In this experiment the mean nearest-neighbour distance, maximum zone-centre phonon frequency without LO shift and density of 17 crystals of four elements were computed with PBEsol, and CP2K 2026.2 was used for all runs. The table collects the results.

```
crystal      structure  mean nearest-neighbour distance (Å)  max. phonon at Γ, no LO shift (cm⁻¹)  density (g/cm³)
Ag2SnPbTe4         I-4                               2.8331                                162.18              5.9
Hf4PdPt3Ge4      P-43m                               2.6417                                216.05             12.3
InTlSeS            R3m                               2.8210                                223.68              7.1
SrPbPBr           Pmm2                               2.8342                                274.58              4.1
In4SbAs2P           Pm                               2.6386                                292.98              5.3
LiCdPdSn         F-43m                               2.8454                                297.70              8.1
Ca6SbPCl6       P4/mmm                               2.8375                                323.35              2.6
Cs4CdAsP           R3m                               3.1293                                326.65              3.8
ScCuTeS           Pmm2                               2.4445                                401.40              5.3
YPb2PS6          Fm-3m                               2.4976                                410.58              5.4
Al3GaAs2P2        Fmm2                               2.4107                                415.93              3.4
LiInTeO           Pmm2                               2.2920                                431.19              5.2
SrGe2PbO6       P4/mmm                               2.0979                                676.96              7.6
TaSn2BiO6          R-3                               2.1202                                731.99              8.1
ZrHfPb2O6         P4mm                               2.1551                                734.02              9.0
Sr2HfTiO6         I4/m                               2.1062                                818.95              6.5
TaPb2BiO6        Fm-3m                               2.2107                                820.93              9.6
```

As a rule, where the mean nearest-neighbour distance is larger, the maximum zone-centre phonon frequency without LO shift is lower. The tendency does not hold for Cs4CdAsP compared with Hf4PdPt3Ge4. With 3.1293 Å its mean nearest-neighbour distance is larger than the 2.6417 Å of Hf4PdPt3Ge4, while its maximum zone-centre phonon frequency without LO shift of 326.65 cm⁻¹ is higher than 216.05 cm⁻¹.